# Computed band gap, volume per atom and density for a set of crystals of space group R3m that contain oxygen

This section collects the band gap, volume per atom and density of 11 crystals of space group R3m that contain oxygen. Every value was obtained from PBE calculations carried out in VASP.

\begin{tabular}{lrrr}
\hline
crystal & band gap (eV) & volume per atom (Å³) & density (g/cm³) \\
\hline
Zn3Cd2O5 & 0.00 & 14.131 & 5.89 \\
CoPtSeO & 0.00 & 14.217 & 10.19 \\
Li2Co3NiO8 & 0.00 & 9.351 & 4.79 \\
ZrRuSn2O6 & 0.00 & 13.835 & 6.31 \\
ZnCoTeO & 0.00 & 16.959 & 6.56 \\
Zn4CdO5 & 0.15 & 13.229 & 5.70 \\
MgZn3GeO6 & 0.28 & 11.645 & 5.04 \\
EuCO3 & 0.43 & 13.215 & 5.33 \\
Tl3SbO3 & 1.25 & 23.531 & 7.89 \\
MgGa2O4 & 2.33 & 10.685 & 5.06 \\
BaHfO2F2 & 4.60 & 14.935 & 7.15 \\
\hline
\end{tabular}

Sorting the crystals by density reveals a general tendency for the volume per atom to be larger where the density is higher. Comparing CoPtSeO with ZnCoTeO shows a departure from the tendency: CoPtSeO has the higher density (10.19 g/cm³ versus 6.56 g/cm³) but the smaller volume per atom (14.217 Å³ versus 16.959 Å³). Density follows directly from two quantities: the mean atomic mass and the volume per atom. Dividing the first, in u, by the second, in Å³, and multiplying by 1.6605 yields the density in g/cm³. Among all entries, the largest volume per atom is found for Tl3SbO3 and the smallest volume per atom for Li2Co3NiO8, with values of 23.531 Å³ and 9.351 Å³ respectively. Compared with measurement, band gaps from PBE are usually too small.